# Calculated ionisation energy and minimum direct gap of films with (11-20) faces

The ionisation energy and minimum direct gap reported here for 20 films with (11-20) faces are calculated values. They were obtained with SIESTA 5.4.2, using PBE+D3(BJ). Prior to these calculations, all structures had been relaxed with PBEsol.

```
crystal	crystal structure	film	ionisation energy (eV)	minimum direct gap (eV)
Be2CdHgS4(11-20)	P3m1	5.6 Å	5.80	2.3
GaInSb2(11-20)	P3m1	6.7 Å	4.75	1.0
Ga2AsP(11-20)	P3m1	3.9 Å	5.55	1.9
MgZnO2(11-20)	R3m	6.5 Å	5.29	2.3
In2AsP(11-20)	R3m	10.6 Å	4.94	1.0
GaAlAs2(11-20)	P3m1	8.0 Å	5.28	1.7
Al2GaSb3(11-20)	–	9 Å, Sb at the surface	4.60	1.1
Cd2AsBr(11-20)	P3m1	4.4 Å	5.48	2.4
Na3I2Br(11-20)	P-6m2	8.6 Å	5.95	3.9
Cs2SnF6(11-20)	P-3m1	6.3 Å	7.38	5.5
MgZnSeS(11-20)	R3m	4.0 Å	6.12	3.1
GaInN2(11-20)	P3m1	6.7 Å	5.37	1.1
GaN(11-20)	R-3m	6.3 Å	4.13	0.7
Al4Ga2Bi3Sb3(11-20)	–	9 Å, Bi at the surface	4.11	1.1
HgCdTe2(11-20)	P3m1	4.6 Å	5.27	2.3
Mg3ZnSe4(11-20)	R-3m	9.6 Å	4.67	0.8
Ga2InP3(11-20)	P3m1	7.9 Å	5.17	1.6
LiAlO2(11-20)	R-3m	11.2 Å	5.83	3.7
Al2Ga3Sb2As3(11-20)	R3m	4.1 Å	5.07	1.7
Al2GaIn2As5(11-20)	R3m	6.2 Å	5.05	0.6
```

The minimum direct gap ranges from 0.6 eV for Al2GaIn2As5(11-20) to 5.5 eV for Cs2SnF6(11-20). Where the ionisation energy is higher, the minimum direct gap is mostly larger too. An exception to this trend is Al2GaIn2As5(11-20): its ionisation energy is higher than that of Al4Ga2Bi3Sb3(11-20) (5.05 eV vs 4.11 eV), yet its minimum direct gap is smaller (0.6 eV vs 1.1 eV). The mean minimum direct gap amounts to 1.2 eV for the 10 crystals that contain gallium and to 2.7 eV for all other crystals in the table.